In this section we compare 11 crystals of space group P4mm. With WC in Quantum ESPRESSO 7.5, we calculate their maximum atomic spin moments, which the table lists. The calculations use crystal structures that we relax beforehand with PBE. Unlike the other columns, the mean atomic mass is not a calculated result but follows from the formula.

```
crystal     max. spin moment of an atom (μB)  mean atomic mass (u)
TiAlNiCu                                0.35                  49.3
MnFeNi3Pd3                              3.50                  75.8
Mn3GaFe3Ge                              2.17                  59.3
MnFe2Ni8Pd                              3.26                  61.9
MnFeNi3Pt3                              3.45                 109.0
Ni2PdPt                                 0.84                 104.7
Co2Cu4PdPt                              1.88                  84.2
MnFeCo3Ni3                              3.03                  58.0
FeNi2Pt                                 2.84                  92.1
MnFe2CoNi8                              3.21                  57.9
MnFe2Ni8Pt                              3.27                  69.3
```

We find no clear connection between the mean atomic mass and the maximum atomic spin moment of these crystals. Taking the 8 crystals that contain iron as one group, we obtain a mean maximum atomic spin moment of 3.09 μB. The other crystals give 1.02 μB. Of all the crystals here, MnFeNi3Pd3 shows the largest maximum atomic spin moment, at 3.50 μB, while TiAlNiCu shows the smallest maximum atomic spin moment, at 0.35 μB.